# Computed values for crystals of space group Imm2 that contain tellurium: density and mean nearest-neighbour distance

Calculated with PET-OMat-S in UPET 0.3.1, the density and mean nearest-neighbour distance of 7 crystals of space group Imm2 that contain tellurium are set out below. Unlike the other values, the mean atomic mass is fixed by the formula and was not calculated. Not all of the crystals considered here are necessarily obtainable in practice, as calculations of this kind cannot show that. Some are purely hypothetical.

```
crystal      mean atomic mass (u)  density (g/cm³)  mean nearest-neighbour distance (Å)
Mg3TeSeS                       52            3.095                               2.5858
Sc2GeTe3Se                     89            5.250                               2.7835
ZnCd2Te3                      112            5.486                               2.7436
ZnHgPbTe3                     143            6.265                               2.8454
GeBi2Te2Se2                   129            6.603                               2.7809
Hg5TeSe2S2                    135            7.390                               2.6828
Hg3Te2Se                      156            7.438                               2.7765
```

The densities and mean atomic masses broadly rise together: crystals with a higher density mostly show a higher mean atomic mass. One departure from the tendency involves GeBi2Te2Se2 and ZnHgPbTe3. Although GeBi2Te2Se2 has the higher density of the two, at 6.603 g/cm³ against 6.265 g/cm³, its mean atomic mass of 129 u is lower than the 143 u of ZnHgPbTe3. The atoms of ZnHgPbTe3 are heavier than those of GeBi2Te2Se2, yet ZnHgPbTe3 is less dense. The explanation is the volume per atom, 37.81 Å³ for ZnHgPbTe3 against 32.47 Å³ for GeBi2Te2Se2, since density is the mean atomic mass divided by that volume. For the 3 crystals that contain mercury, the density averages 7.031 g/cm³. The remaining entries average 5.109 g/cm³. The values of density span the interval between Mg3TeSeS, with 3.095 g/cm³, and Hg3Te2Se, with 7.438 g/cm³.